## Crystals that contain gallium: minimum direct gap, mean nearest-neighbour distance and formation energy

The minimum direct gap, mean nearest-neighbour distance and formation energy of 21 crystals that contain gallium were calculated with PBE+D3(BJ), using GPAW, and are given in the table. Mean atomic mass is not a calculated result. It follows from the formula.

```
crystal	structure	minimum direct gap (eV)	mean atomic mass (u)	mean nearest-neighbour distance (Å)	formation energy (eV/atom)
AlGaSbAs	Pmm2	0.381	73	2.53	-0.200
GaB3P4	P-43m	0.268	28	2.04	-0.209
GaTe	C2/m	0.789	99	2.56	-0.319
Ga3As2P	I-4m2	0.795	65	2.43	-0.325
Ga3AsP2	P3m1	1.120	58	2.39	-0.354
AlGaIn2Te2Se2	Pm	0.260	92	2.58	-0.383
Ga2In4TeSe5	Cm	0.230	93	2.60	-0.450
Ga3TeSe2	Cm	0.586	82	2.49	-0.470
Ga8Te2Se5S	P3m1	0.386	77	2.48	-0.496
LuGaAsP	Pmm2	0.743	88	2.50	-0.497
Ga5In3Se8	Cm	0.534	83	2.51	-0.520
GaInSe3	R3m	0.418	84	2.52	-0.526
Ga5InSe6	Cm	0.662	78	2.49	-0.546
Ga6Se5S	Cm	0.891	70	2.44	-0.590
Ga2SeS	P-3m1	1.171	63	2.42	-0.639
Ga2SeS	P6_3mc	1.163	63	2.42	-0.639
Ga2SeS	C2/m	1.194	63	2.39	-0.645
Ga2Te2ICl	P2/m	1.515	93	2.49	-0.648
Ga2HgS4	I-4	1.667	67	2.35	-0.657
GaInS2	Pm	1.020	62	2.39	-0.661
Ga6SeS5	Cm	1.298	55	2.37	-0.697
```

Crystals with a higher formation energy mostly have a smaller minimum direct gap, with some exceptions. One exception: the formation energy of Ga3AsP2 is higher than that of GaInSe3, −0.354 eV/atom against −0.526 eV/atom, yet its minimum direct gap, 1.120 eV, is larger than 0.418 eV.